## Effective electron mass and band gap of crystals that contain oxygen

This table gives effective electron mass and band gap for 11 crystals that contain oxygen. The values are not measured. They were calculated with PBEsol, using SIESTA 5.4.2. The crystal structures were relaxed beforehand with a different method, PBE. The mean atomic mass follows from the chemical formula alone, so it is not a calculated result.

| crystal | structure | mean atomic mass (u) | electron mass (mₑ) | band gap (eV) |
|---|---|---|---|---|
| Al3InO6 | Cm | 29 | 0.33 | 2.398 |
| GeO2 | Pnma | 35 | 0.38 | 2.566 |
| Sr3Ti2SnO9 | P4/mmm | 41 | 0.61 | 1.771 |
| BaTiO3 | cubic perovskite | 47 | 0.57 | 1.664 |
| TaNbO5 | P2/m | 51 | 1.32 | 2.432 |
| KLaO2 | R-3m | 53 | 0.83 | 3.777 |
| Zr3Hf2O10 | C2/m | 53 | 0.86 | 3.292 |
| Sr2HfSnO6 | I4/m | 57 | 0.36 | 3.718 |
| SrLiLaHf3O9 | P3m1 | 61 | 1.38 | 3.388 |
| ZrHf3O8 | I-42m | 63 | 0.83 | 4.305 |
| Hf3SnO8 | I-42m | 65 | 0.67 | 3.457 |

Crystals with a higher mean atomic mass mostly have a larger band gap as well. This is a tendency, not a strict rule. The tendency does not hold for SrLiLaHf3O9 and KLaO2. For SrLiLaHf3O9, the mean atomic mass is 61 u and the band gap is 3.388 eV. For KLaO2, they are 53 u and 3.777 eV. So SrLiLaHf3O9 has the higher mean atomic mass but the smaller band gap. The largest band gap in the table belongs to ZrHf3O8 (4.305 eV), and the smallest to BaTiO3 (1.664 eV). The mean band gap is 3.632 eV for the 5 crystals that contain hafnium and 2.435 eV for the crystals that do not.